### Volume per atom, elastic constant C33 and Debye temperature for a set of crystals that contain copper

Below are 16 crystals that contain copper with their volume per atom, elastic constant C33 and Debye temperature, as calculated using LAMMPS with MEAM. Unlike the other columns, the mean atomic mass is taken from the formula rather than calculated.

```
crystal  structure  volume per atom (Å³)  C33 (GPa)  mean atomic mass (u)  elastic Debye temperature (K)
CuAg          R-3m                 14.71        237                 85.71                         293.89
Cu3Pt2        R-3m                 13.44        236                116.16                         277.36
Cu4Pt         R-3m                 12.75        219                 89.85                         301.68
Cu4Pd         I4/m                 11.95        194                 72.12                         328.67
CoCu2       I4/mmm                 11.68        216                 62.01                         389.96
CoCu2        P-3m1                 11.65        267                 62.01                         381.77
CoCu       WC type                 11.61        288                 61.24                         398.60
NiCu4         R-3m                 11.61        272                 62.58                         376.82
CoCu          R-3m                 11.61        287                 61.24                         408.79
CoCu     NiAs type                 11.61        286                 61.24                         411.27
CoCu        P4/nmm                 11.59        223                 61.24                         386.17
CoCu         P-3m1                 11.48        271                 61.24                         402.26
Co2Cu       I4/mmm                 11.43        263                 60.47                         431.62
Co2Cu    CdI2 type                 11.39        284                 60.47                         419.26
Co2Cu        P-3m1                 11.39        284                 60.47                         419.27
Co5Cu        P-6m2                 11.22        309                 59.70                         447.48
```

As a general tendency, a higher elastic constant C33 goes with a higher Debye temperature in this table. One exception: CoCu (WC type) has the higher elastic constant C33 (288 GPa against 263 GPa for Co2Cu (I4/mmm)), yet its Debye temperature (398.60 K) is lower than that of Co2Cu (I4/mmm) (431.62 K).

Another departure from the trend involves CuAg and CoCu2 (I4/mmm). Although the elastic constant C33 of CuAg is higher (237 GPa versus 216 GPa), its Debye temperature of 293.89 K is lower than the value of 389.96 K for CoCu2 (I4/mmm). Splitting the table, the 11 crystals that contain cobalt average 271 GPa in elastic constant C33, while the remaining ones average 232 GPa. At the top of the elastic constant C33 range sits Co5Cu with 309 GPa. At the bottom is Cu4Pd with 194 GPa.